### Densities of states near the Fermi level in crystals of three elements, computed values

Using VASP with r2SCAN+rVV10, densities of states near the Fermi level were calculated for 7 crystals of three elements. The table gives the results. Before these calculations, all structures had been relaxed using r2SCAN. The mean atomic mass is not a calculated result. It follows directly from the formula.

\begin{tabular}{lrr}
\hline
crystal & DOS within 0.2 eV of the Fermi level (states/eV per atom) & mean atomic mass (u) \\
\hline
TiPt2Mo5 (P-4m2) & 1.02 & 114.7 \\
NbCo6Mo (P-6m2) & 0.94 & 67.8 \\
Fe3CoB4 (Pm) & 0.58 & 33.7 \\
RuWO4 (Cmmm) & 0.41 & 58.2 \\
TiBiO3 (R-3c) & 0.39 & 61.0 \\
Ag3SCl2 (Immm) & 0.36 & 71.1 \\
Al3NiPt (P3m1) & 0.19 & 66.9 \\
\hline
\end{tabular}

The density of states near the Fermi level ranges from 0.19 states/eV per atom for Al3NiPt to 1.02 states/eV per atom for TiPt2Mo5. Here the mean atomic mass gives no useful hint about the density of states near the Fermi level. For NbCo6Mo the mean atomic mass is 67.8 u and for Al3NiPt it is 66.9 u, nearly equal. The density of states near the Fermi level, however, is 0.94 states/eV per atom for NbCo6Mo and 0.19 states/eV per atom for Al3NiPt.